Density of states near the Fermi level, mean nearest-neighbour distance and net spin moment per atom of single layers

For 7 single layers I computed the density of states near the Fermi level, mean nearest-neighbour distance and net spin moment per atom with PBEsol in GPAW, and the results are collected in the table below.

\begin{tabular}{lrrr}
\hline
crystal & DOS within 0.2 eV of the Fermi level (states/eV per atom) & mean nearest-neighbour distance (Å) & net moment per atom (μB) \\
\hline
TaVSe2S2 & 0.53 & 2.421 & 0.171 \\
Fe2PCl & 0.74 & 2.312 & 1.143 \\
MnGeP2Te6 & 0.55 & 2.515 & 0.108 \\
CrWGe2Te6 & 0.76 & 2.598 & 0.266 \\
Mn2TeSe & 0.57 & 2.404 & 0.696 \\
MnSeS & 0.44 & 2.340 & 0.869 \\
CoO2 & 0.71 & 1.861 & 0.333 \\
\hline
\end{tabular}

Looking at the net spin moment per atom, the extremes are Fe2PCl at 1.143 μB and MnGeP2Te6 at 0.108 μB. As a rough rule in this table, the mean nearest-neighbour distance is smaller for crystals whose net spin moment per atom is larger, although not every pair follows it. This does not hold for MnSeS and CoO2: the net spin moment per atom of MnSeS is larger (0.869 μB compared with 0.333 μB), but its mean nearest-neighbour distance is larger, 2.340 Å against 1.861 Å.